Calculations with optB88-vdW in VASP gave the shear modulus, bulk modulus and band gap shown below for 8 crystals of two elements.

| crystal | structure | shear modulus (GPa) | bulk modulus (GPa) | band gap (eV) |
|---|---|---|---|---|
| Ga2Au | antifluorite | 14.46 | 66.61 | 0.000 |
| Ta3In | P4/mmm | 71.39 | 155.32 | 0.000 |
| TiAl | P4/mmm | 66.73 | 114.17 | 0.000 |
| NbRe2 | I4/mmm | 122.83 | 295.43 | 0.000 |
| InP | zinc blende | 30.20 | 59.89 | 0.319 |
| CS2 | rutile | 1.77 | 6.94 | 2.685 |
| Li2Se | antifluorite | 27.01 | 34.56 | 3.046 |
| CO2 | rutile | 4.52 | 10.66 | 6.438 |

Most crystals with a larger band gap show a lower bulk modulus. The tendency does not hold for Li2Se and CS2. Although Li2Se has the larger band gap, 3.046 eV against 2.685 eV, its bulk modulus of 34.56 GPa is higher than the 6.94 GPa of CS2.